Formation energy and mean nearest-neighbour distance across crystals of space group Cmcm that contain nitrogen

We ran r2SCAN calculations in VASP on 12 crystals of space group Cmcm that contain nitrogen, and the table shows the resulting formation energy and mean nearest-neighbour distance. While the other values are calculated, the mean atomic mass is read off from the composition given by the formula.

```
crystal    mean atomic mass (u)  formation energy (eV/atom)  mean nearest-neighbour distance (Å)
CrNO4                     21.67                      -0.863                                 1.53
Ti3CN2                    30.60                      -1.700                                 2.12
Sc3AlInN5                 34.67                      -1.504                                 2.15
LaCN2F                    39.59                      -1.963                                 1.77
YSc2In2N5                 47.85                      -1.207                                 2.28
V3GeN                     47.89                      -0.813                                 2.10
HfTi2AlN                  63.04                      -1.104                                 2.26
Ca2AuN                    72.78                      -0.937                                 2.52
Zr2HfAlN                  80.39                      -1.108                                 2.38
Hf2NbN3                   81.98                      -1.732                                 2.21
Hf3CN2                    95.92                      -1.784                                 2.26
Hf3AlN                   115.29                      -1.092                                 2.36
```

As a rule of thumb for this table, a higher mean atomic mass goes along with a larger mean nearest-neighbour distance, though not in every case. Hf2NbN3 and YSc2In2N5 break the pattern: Hf2NbN3 has the higher mean atomic mass of the two (81.98 u versus 47.85 u), and still its mean nearest-neighbour distance (2.21 Å) is smaller than that of YSc2In2N5 (2.28 Å). Of all the crystals in the table, Ca2AuN has the largest mean nearest-neighbour distance at 2.52 Å, while CrNO4 has the smallest at 1.53 Å.